Band gaps of crystals of space group P4/nmm that contain tellurium, calculated

The table gives band gaps of 9 crystals of space group P4/nmm that contain tellurium. These are calculated values, obtained with HSE06 in VASP 6.6.1. Structures were not relaxed in these runs. They had been relaxed earlier with PBEsol. Note on the mass column: it is taken from the formula and was not calculated.

<table>
<tr><th>crystal</th><th>band gap (eV)</th><th>mean atomic mass (u)</th></tr>
<tr><td>SmSbTe</td><td>0.00</td><td>133</td></tr>
<tr><td>Na2Ag2TeSe</td><td>1.01</td><td>78</td></tr>
<tr><td>LaTeF</td><td>1.14</td><td>95</td></tr>
<tr><td>NaAgTe</td><td>1.26</td><td>86</td></tr>
<tr><td>NaCuTe</td><td>1.65</td><td>71</td></tr>
<tr><td>BaCuTeF</td><td>1.89</td><td>87</td></tr>
<tr><td>KNaTe</td><td>2.86</td><td>63</td></tr>
<tr><td>NaLiTe</td><td>3.16</td><td>53</td></tr>
<tr><td>KLiTe</td><td>3.38</td><td>58</td></tr>
</table>

The band gap ranges from 0.00 eV for SmSbTe to 3.38 eV for KLiTe. In most cases, a higher mean atomic mass goes with a smaller band gap. BaCuTeF and Na2Ag2TeSe go against this. BaCuTeF has the higher mean atomic mass (87 u against 78 u), yet its band gap is larger: 1.89 eV against 1.01 eV.